# Numerical results for point defects in crystals that contain selenium: density of states near the Fermi level, outward shift of the neighbours and maximum shift of a host atom

Listed below are 8 point defects in crystals that contain selenium with their density of states near the Fermi level, outward shift of the neighbours and maximum shift of a host atom, calculated in the unnamed plane-wave code at the r2SCAN level.

| crystal | crystal structure | defect | DOS within 0.4 eV of the Fermi level (states/eV per atom) | mean outward shift of neighbours (Å) | max. shift of a host atom (Å) |
|---|---|---|---|---|---|
| CuRh2Se4 | spinel | Rh-on-Cu antisite, cell of 28 atoms | 0.466 | −0.01 | 0.0 |
| Cu6SeS5 | P3m1 | S vacancy (site 1 of 5), cell of 35 atoms | 0.382 | 0.35 | 0.6 |
| TaNb3Se8 | P2/m | Se vacancy (site 3 of 4), cell of 23 atoms | 0.591 | 0.34 | 0.4 |
| TaSe2 | – | Ta vacancy, sheet, cell of 35 atoms | 0.397 | 0.01 | 0.1 |
| Cd2SeS | P4/mmm | S vacancy, cell of 31 atoms | 0.120 | 0.16 | 0.2 |
| AgSe | zinc blende | Ag-on-Se antisite, cell of 32 atoms | 0.726 | 0.35 | 0.4 |
| MgCd3Se4 | R-3m | Cd vacancy (site 1 of 2), cell of 31 atoms | 0.479 | 0.04 | 0.1 |
| Sn4TeSe2S5 | Cm | Se-on-S antisite (site 3 of 4), cell of 24 atoms | 0.091 | 0.01 | 0.0 |

As a tendency, the crystals with the larger maximum shifts of a host atom also have the larger outward shifts of the neighbours.